Calculated minimum optical phonon frequency and band gap of crystals of space group Fm-3m

The table lists 13 crystals of space group Fm-3m with their minimum optical phonon frequency and band gap, calculated with PBE in VASP 6.6.1.

<table>
<tr><th>crystal</th><th>min. optical phonon at Γ (cm⁻¹)</th><th>band gap (eV)</th></tr>
<tr><td>LaAu3</td><td>56.8</td><td>0.00</td></tr>
<tr><td>Ni3Sb</td><td>156.5</td><td>0.00</td></tr>
<tr><td>FeCu2H6</td><td>−577.8</td><td>0.00</td></tr>
<tr><td>Na2TaNbS6</td><td>−96.5</td><td>0.00</td></tr>
<tr><td>FeSn2H6</td><td>−59.7</td><td>0.00</td></tr>
<tr><td>Li3Au</td><td>162.8</td><td>0.00</td></tr>
<tr><td>K2InAuBr6</td><td>−33.2</td><td>0.00</td></tr>
<tr><td>K3Sb</td><td>56.9</td><td>0.66</td></tr>
<tr><td>Ba2NiMoO6</td><td>115.3</td><td>0.93</td></tr>
<tr><td>Cs2NaFeF6</td><td>73.7</td><td>1.64</td></tr>
<tr><td>Cs2NaMoF6</td><td>68.6</td><td>2.13</td></tr>
<tr><td>Cs2YAgCl6</td><td>13.9</td><td>3.70</td></tr>
<tr><td>Cs2NaLuCl6</td><td>21.0</td><td>5.32</td></tr>
</table>

In this set, the minimum optical phonon frequency and the band gap appear unrelated. The highest minimum optical phonon frequency in the table is found for Li3Au (162.8 cm⁻¹), the lowest for FeCu2H6 (−577.8 cm⁻¹). Averaged over the 3 crystals that contain iron, the minimum optical phonon frequency is −187.9 cm⁻¹. Over the remaining crystals it is 52.2 cm⁻¹. In the phonon table, imaginary frequencies are listed as negative values. A negative frequency indicates that the structure is not stable in the form computed.